## Table of change in volume per atom and distance to the site's neighbours for point defects in crystals that contain selenium

Below are the change in volume per atom and distance to the site's neighbours for 14 point defects in crystals that contain selenium. All values were calculated with rVV10 using the unnamed code.

```
crystal	crystal structure	defect	change in volume (%)	mean distance to neighbours (Å)
NbSe2	P6_3/mmc	Bi-doped, cell of 54 atoms	0.458	3.156
Sn2SeS	Pmn2_1	Br-doped, cell of 32 atoms	0.678	3.080
GaTlSeS	P-6m2	Pb-doped, cell of 32 atoms	2.461	3.017
GeSb2Se4	R3m	25% In	0.532	2.778
Sb2Se3	Pnma	As-doped, cell of 40 atoms	-0.250	2.769
SnSe2	CdI2 type	5.56% Hf	0.238	2.734
Ga3Se2S	P3m1	Bi-doped, cell of 36 atoms	2.525	2.707
WSe2	P6_3/mmc	Br-doped, cell of 24 atoms	-0.102	2.690
TaSe2	P6_3/mmc	Nb-doped, cell of 24 atoms	0.109	2.642
WMoSe4	P-6m2	As-doped, cell of 24 atoms	-0.513	2.581
W4Te3Se5	Cm	V-doped, cell of 24 atoms	-0.536	2.547
Se	P3_121	3.7% Al	-2.851	2.535
AuSe	C2/m	S-doped, cell of 24 atoms	-0.733	2.419
HfSnSe2S2	P3m1	N-doped, cell of 24 atoms	-1.974	2.087
```

In most cases, a crystal with a larger change in volume per atom also has a larger distance to the site's neighbours. Bi-doped Ga3Se2S goes against this tendency. Its change in volume per atom is larger than that of Bi-doped NbSe2 (2.525 % against 0.458 %), yet its distance to the site's neighbours, 2.707 Å, is smaller than the 3.156 Å of Bi-doped NbSe2.

A second exception involves Nb-doped TaSe2 and As-doped Sb2Se3. Nb-doped TaSe2 has the larger change in volume per atom (0.109 % against -0.250 %), yet its distance to the site's neighbours of 2.642 Å is smaller than the 2.769 Å found for As-doped Sb2Se3. For the distance to the site's neighbours, the extremes are Bi-doped NbSe2 at 3.156 Å and N-doped HfSnSe2S2 at 2.087 Å.